For 17 films with (110) faces, the minimum direct gap, ionisation energy and electron affinity were calculated with SCAN using VASP 6.6.1. The results are collected in the following table. The geometries were not optimized with the present method. They had been relaxed with r2SCAN in advance.

```
crystal,crystal structure,film,minimum direct gap (eV),ionisation energy (eV),electron affinity (eV)
SiO2(110),C222_1,8.8 Å,3.296,7.34,4.045
CdS(110),zinc blende,12.4 Å,1.857,6.28,4.419
ZrSeS(110),Imma,10.7 Å,0.880,6.02,5.159
InAgSe2(110),I-42d,10.7 Å,1.267,5.88,4.609
AlP(110),zinc blende,5.8 Å,0.792,5.78,5.099
HgSe(110),zinc blende,8.7 Å,0.707,5.50,4.789
ZnO(110),rock salt,15.1 Å,0.545,5.33,4.823
ZnSnAs2(110),I-42d,4.1 Å,1.383,5.29,4.273
PaYO4(110),I4_1/amd,7.5 Å,3.430,5.17,1.840
TlCuSe2(110),I-42d,8.3 Å,0.251,5.06,4.811
AlSb(110),zinc blende,11.0 Å,1.394,5.05,4.310
NaSbO2(110),C2/c,9.2 Å,2.162,4.21,2.051
SrTe(110),rock salt,11.9 Å,1.774,4.20,2.424
BaSe(110),rock salt,9.3 Å,2.474,4.09,1.783
SrCaOsH6(110),F-43m,10.4 Å,2.283,4.09,1.805
ScInN2(110),P4/mmm,9.1 Å,0.820,3.92,3.669
NbN(110),I4_1md,7.1 Å,0.217,2.79,2.602
```

Among the entries, ZrSeS(110) has the largest electron affinity, at 5.159 eV, and BaSe(110) has the smallest electron affinity, at 1.783 eV. Ordering the crystals by electron affinity shows that the minimum direct gap mostly runs the other way. Those with a larger electron affinity usually have a smaller minimum direct gap. A counterexample is provided by ZrSeS(110) and NbN(110). The former has the larger electron affinity, 5.159 eV as opposed to 2.602 eV, but the larger minimum direct gap, 0.880 eV as opposed to 0.217 eV.